Films that contain copper: ionisation energy and minimum direct gap

Listed below are 10 films that contain copper together with their ionisation energy and minimum direct gap. All values were calculated with HSE06 using VASP. Prior to these calculations, the structures were relaxed with r2SCAN.

| crystal | crystal structure | film | ionisation energy (eV) | minimum direct gap (eV) |
|---|---|---|---|---|
| SrCuSb(11-20) | P6_3/mmc | 6.7 Å | 4.2 | 1.0 |
| NaCuSe(100) | P4/nmm | 10.1 Å | 4.2 | 1.1 |
| CuBiSeO(100) | P4/nmm | 3.9 Å | 4.3 | 1.3 |
| LaCuSeO(100) | P4/nmm | 4.0 Å | 4.6 | 2.1 |
| Al2CuAsSe2(100) | I-4m2 | 3.9 Å | 5.4 | 1.8 |
| CuAgS(010) | Cmcm | 13.4 Å | 5.5 | 1.6 |
| Cu2O(111) | Pn-3m | 12.2 Å | 5.6 | 1.8 |
| CuCl(110) | zinc blende | 3.8 Å | 5.8 | 3.1 |
| CuInS2(110) | I-42d | 3.9 Å | 6.1 | 2.5 |
| CuBr(110) | zinc blende | 6.1 Å | 6.3 | 2.7 |

Of all crystals in the table, SrCuSb(11-20) has the smallest minimum direct gap (1.0 eV) and CuCl(110) the largest (3.1 eV). When the crystals are compared by ionisation energy, those with the higher values are mostly found to have a larger minimum direct gap too. This does not hold for every pair. CuAgS(010) has a higher ionisation energy than LaCuSeO(100) (5.5 eV against 4.6 eV), but a smaller minimum direct gap (1.6 eV against 2.1 eV).